The surface energy and mean nearest-neighbour distance of films that contain zirconium, as calculated

For 15 films that contain zirconium, the surface energy and mean nearest-neighbour distance were calculated with SevenNet-0, using SevenNet 0.13.0, and are collected in the following table.

```
crystal          crystal structure    film  surface energy (J/m²)  mean nearest-neighbour distance (Å)
ZrHfN2(010)                   C2/m   4.7 Å                   2.08                                2.119
ZrHf3Ti2N6(100)               C2/m   9.4 Å                   2.40                                2.142
ZrSiC2(11-20)                  R3m   6.6 Å                   1.72                                1.923
ZrN(110)                 rock salt   8.0 Å                   2.12                                2.214
ZrMoP(10-10)                 P-62m  11.9 Å                   1.84                                2.556
ZrGe(100)                     Pnma  14.2 Å                   1.78                                2.724
Zr6CN5(100)                   C2/m   9.8 Å                   2.03                                2.216
Zr4Hf2C3N3(100)               C2/m  14.7 Å                   2.63                                2.237
ZrNi4As2(001)             P4_2/mnm   3.7 Å                   1.59                                2.454
ZrGeO4(101)                 I4_1/a   4.4 Å                   0.86                                1.815
Zr2Fe(101)                  I4/mcm  10.4 Å                   1.69                                2.655
ZrHf3N4(100)                  Imm2   6.3 Å                   2.07                                2.159
ThZrTiO6(010)                   Cm   7.8 Å                   0.78                                1.972
ZrAlNi(10-10)                P-62m  11.9 Å                   1.71                                2.562
Zr2HfTi3N6(100)               C2/m   9.3 Å                   2.18                                2.092
```

The surface energy ranges from 0.78 J/m² for ThZrTiO6(010) to 2.63 J/m² for Zr4Hf2C3N3(100). When the crystals are compared by mean nearest-neighbour distance and by surface energy, no clear connection between the two is found. A mean surface energy of 2.22 J/m² is found for the 7 crystals that contain nitrogen, compared with 1.50 J/m² for the rest.